The table lists maximum shift of a host atom and defect formation energy for 10 nitrogen interstitials in crystals that contain nitrogen, calculated with PET-MAD-S 1.6 in UPET.

```
crystal,crystal structure,defect,max. shift of a host atom (Å),defect formation energy (eV)
TaN,WC type,"N interstitial, cell of 37 atoms",0.623,4.073
ScN,rock salt,"N interstitial, cell of 33 atoms",0.601,3.988
YScInN3,P3m1,"N interstitial, cell of 25 atoms",0.586,3.059
HfTiN,Cmmm,"N interstitial, cell of 25 atoms",0.141,-3.148
ScTi3N4,Pm-3m,"N interstitial, cell of 33 atoms",0.655,3.678
Ta4N5,I4/m,"N interstitial, cell of 37 atoms",0.745,4.767
TaW2N3,P-6m2,"N interstitial, cell of 25 atoms",0.318,2.872
ZrHfN2,P-6m2,"N interstitial, cell of 37 atoms",0.657,3.384
Al5GaAs3N3,P3m1,"N interstitial, cell of 49 atoms",0.333,2.894
Hf2AlN,P6_3/mmc,"N interstitial, cell of 33 atoms",0.137,-1.017
```

Defect formation energy and maximum shift of a host atom tend to rise together. The trend does not hold for the N interstitial in TaN and the N interstitial in ZrHfN2. The N interstitial in TaN has the higher defect formation energy, 4.073 eV against 3.384 eV, but its maximum shift of a host atom is smaller, 0.623 Å against 0.657 Å.